Using VASP at the rev-vdW-DF2 level, we computed the volume per atom and formation energy of 10 crystals of space group P3m1. The table collects these results. The mean atomic mass is included for comparison. It is taken from the formula and does not depend on the calculations.

| crystal | volume per atom (Å³) | formation energy (eV/atom) | mean atomic mass (u) |
|---|---|---|---|
| W2Te3Se | 24.2 | −0.1560 | 138.24 |
| GePb8C7 | 20.4 | 1.3476 | 113.39 |
| Sb4SeS | 27.5 | −0.1257 | 99.68 |
| V4Ge3Sn2C3 | 16.7 | 0.5417 | 57.93 |
| Cu2SnPbSe5 | 22.3 | −0.2044 | 94.21 |
| GeBi3SbS7 | 24.7 | −0.4222 | 87.15 |
| InGeSb3Te7 | 31.3 | −0.1480 | 120.49 |
| Zr2Si6Ge3C5 | 14.7 | 0.0528 | 39.31 |
| GeSnC2 | 13.7 | 0.9401 | 53.84 |
| PdBrCl | 22.3 | −0.3783 | 73.92 |

Of the crystals in the table, InGeSb3Te7 has the largest volume per atom, 31.3 Å³, and GeSnC2 has the smallest, 13.7 Å³. In most cases, the crystal with the larger volume per atom also has the higher mean atomic mass. Compare GeBi3SbS7 with GePb8C7. Although GeBi3SbS7 has the larger volume per atom of the two (24.7 Å³ against 20.4 Å³), its mean atomic mass of 87.15 u is lower than the 113.39 u of GePb8C7.